PBEsol calculations in the unnamed plane-wave code gave the density of states near the Fermi level, work function and surface energy listed here for 19 films that contain aluminium.

```
crystal           crystal structure    film  DOS within 0.2 eV of the Fermi level (states/eV per atom)  work function (eV)  surface energy (J/m²)
Al2Cu(010)                     Cmcm  17.5 Å                                                        0.3               4.455                   1.28
Zr2AlC(10-10)              P6_3/mmc  14.2 Å                                                        0.5               3.764                   2.38
Al2RhRu(110)                 P4/mmm  10.5 Å                                                        0.6               4.820                   2.45
Ta6Al7(10-11)                  R-3m   8.7 Å                                                        0.6               4.047                   2.19
Al3Ni2(11-20)                 P-3m1   4.0 Å                                                        0.7               4.618                   1.89
Al2Co3Cu3(10-10)               R-3m   5.8 Å                                                        0.9               4.526                   2.27
Al5Cu3Ru2(100)                 C2/m  18.2 Å                                                        0.4               4.610                   2.30
Al2GaCo3(110)                P4/mmm   8.0 Å                                                        0.8               4.955                   2.20
Y2AlRe2Sb(010)                 Amm2   8.4 Å                                                        0.6               4.130                   1.76
Al2CuAg(110)                   Pmmm  10.2 Å                                                        0.4               4.476                   1.09
AlBP2(100)                     C2/m  11.8 Å                                                        0.2               5.271                   0.80
AlInBi2(010)                   Amm2   9.1 Å                                                        0.6               4.336                   0.47
AlNiCu(11-20)                  P3m1   5.3 Å                                                        0.5               4.345                   1.82
LiAlSi(001)                  P4/nmm   6.6 Å                                                        0.2               3.223                   0.41
Ti3Al2Mo(10-10)               P-3m1   7.7 Å                                                        1.0               3.985                   2.43
TiAl5Ru6(010)                  Cmmm  12.7 Å                                                        0.9               4.773                   2.51
Al2NiCu(110)                 P4/mmm   8.2 Å                                                        0.4               4.677                   1.52
SrAlGe(11-20)                 P-6m2   8.6 Å                                                        0.5               3.825                   0.93
TiAl(010)                      C2/m  10.2 Å                                                        0.7               3.478                   2.03
```

The largest work function belongs to AlBP2(100) at 5.271 eV, the smallest work function to LiAlSi(001) at 3.223 eV. The surface energy says little about the work function in this set of crystals. The surface energy of Ta6Al7(10-11) and of Al2GaCo3(110) is almost equal, 2.19 J/m² and 2.20 J/m², yet the work function differs clearly, 4.047 eV against 4.955 eV.